The table below gives the formation energy and density of states near the Fermi level of 8 crystals of space group P4mm that contain sulfur. All values were obtained from PBEsol calculations carried out in GPAW 26.7.0.

```
crystal    formation energy (eV/atom)  DOS within 0.2 eV of the Fermi level (states/eV per atom)
CoSbS3                         -0.183                                                      0.746
Na2Mn2CS                       -0.191                                                      0.639
Li2Fe2CS                       -0.347                                                      0.507
Na2Ni2CS                       -0.060                                                      0.447
Li2Ni2CS                       -0.231                                                      0.413
BaPd2CS                        -0.225                                                      0.334
Mg2ZnHgS4                      -0.868                                                      0.081
Mg2ZnGeS4                      -0.942                                                      0.051
```

Values of the density of states near the Fermi level range from 0.051 states/eV per atom for Mg2ZnGeS4 to 0.746 states/eV per atom for CoSbS3. Broadly speaking, the density of states near the Fermi level follows the formation energy: where one is higher, the other is usually higher. The comparison of Na2Ni2CS with Na2Mn2CS runs counter to this trend. Although Na2Ni2CS has the higher formation energy of the two (-0.060 eV/atom against -0.191 eV/atom), its density of states near the Fermi level is lower (0.447 states/eV per atom against 0.639 states/eV per atom). Another departure from the tendency concerns BaPd2CS and Li2Fe2CS, with formation energy values of -0.225 eV/atom and -0.347 eV/atom and density of states near the Fermi level values of 0.334 states/eV per atom and 0.507 states/eV per atom, respectively, so that the higher formation energy is here accompanied by the lower density of states near the Fermi level.